Computed values for films that contain zinc: mean nearest-neighbour distance and surface energy

The table below covers 8 films that contain zinc. For each one it gives the mean nearest-neighbour distance and surface energy as I computed them with SevenNet-0 in SevenNet.

```
crystal            crystal structure    film  mean nearest-neighbour distance (Å)  surface energy (J/m²)
MgZnCd3Te5(11-20)                R3m   4.5 Å                                2.724                    0.1
ZnCdTe2(11-20)                  P3m1   8.8 Å                                2.684                    0.1
VZn3(111)                 Cu3Au type   4.3 Å                                2.546                    1.1
ZnGeP2(110)                    I-42d   7.8 Å                                2.326                    0.6
Ba2ZnMoO6(110)                 Fm-3m  11.6 Å                                2.123                    0.7
ZnCdO2(11-20)                   P3m1   8.4 Å                                2.007                    0.6
ZnO(10-10)                  wurtzite  11.2 Å                                1.948                    0.8
ScZnAlO4(11-20)                  R3m   8.0 Å                                1.908                    1.1
```

Averaged over the 3 crystals that contain cadmium, the surface energy is 0.3 J/m². For the rest it is 0.9 J/m². Crystals with a larger mean nearest-neighbour distance mostly have a lower surface energy, though not in every case. I'd point to VZn3(111) and ZnCdO2(11-20) as one exception. The mean nearest-neighbour distance is 2.546 Å for VZn3(111) and 2.007 Å for ZnCdO2(11-20), while the surface energy is 1.1 J/m² for VZn3(111) and 0.6 J/m² for ZnCdO2(11-20), so the surface energy of VZn3(111) is higher despite its larger mean nearest-neighbour distance.